# Table of ionisation energy and electron affinity for single layers

The ionisation energy and electron affinity shown for these 11 single layers come from PBE calculations run in Quantum ESPRESSO 7.5.

```
crystal        ionisation energy (eV)  electron affinity (eV)
MgHgCl4                          7.63                    5.08
Sc2Se2S                          6.36                    5.05
GaInS2                           6.32                    4.48
GaInSe2                          5.89                    4.42
Hf2Sn2TeSe4S3                    5.85                    5.72
Hf3TeSeS4                        5.76                    4.90
BiSb3Se6                         5.58                    4.99
Si4Sn2As3P3                      5.50                    3.90
GaInTe2                          5.36                    4.06
GeBiSbTe4                        5.05                    4.17
Sn2Pb2S3O                        4.29                    2.52
```

A larger electron affinity mostly goes with a higher ionisation energy. BiSb3Se6 has a larger electron affinity than GaInSe2 (4.99 eV against 4.42 eV). Its ionisation energy, at 5.58 eV, is nevertheless lower than the 5.89 eV of GaInSe2. Crystals that contain tin, 3 in number, average 5.21 eV in ionisation energy. The remaining ones average 5.99 eV.